In the table, calculated values of the formation energy and net spin moment per atom are given for 11 crystals that contain nickel. The calculations were performed with GPAW at the PBE level.

```
crystal        structure  formation energy (eV/atom)  net moment per atom (μB)
Fe4Ni               C2/m                      0.0131                     2.170
MnFeNi2           I4/mmm                      0.0028                     1.833
FeNiTeSe            P3m1                     -0.0510                     0.547
Mn3Ni3Sn2             Pm                     -0.0698                     0.557
Ni2SiO4           spinel                     -1.4548                     0.571
Ni3CuAg2            P3m1                      0.2052                     0.268
V2CoNi3Sn2         Pn-3m                     -0.0944                     0.327
LaNi5             P6/mmm                     -0.2772                     0.241
Ni3Pd2              Immm                      0.0414                     0.551
VFeNiSi            I-4m2                     -0.3721                     0.000
MnFeCo2Ni2Pt2       Pmmm                     -0.1397                     1.451
```

- Among the crystals listed, the net spin moment per atom is largest for Fe4Ni, at 2.170 μB, and smallest for VFeNiSi, at 0.000 μB.
- Within this table, the net spin moment per atom shows no recognisable trend with the formation energy.
- For the 5 entries that contain iron, the net spin moment per atom averages 1.200 μB. The remaining entries average 0.419 μB.

Calculations of this kind do not establish that every crystal listed can be made. Some of them exist only on paper.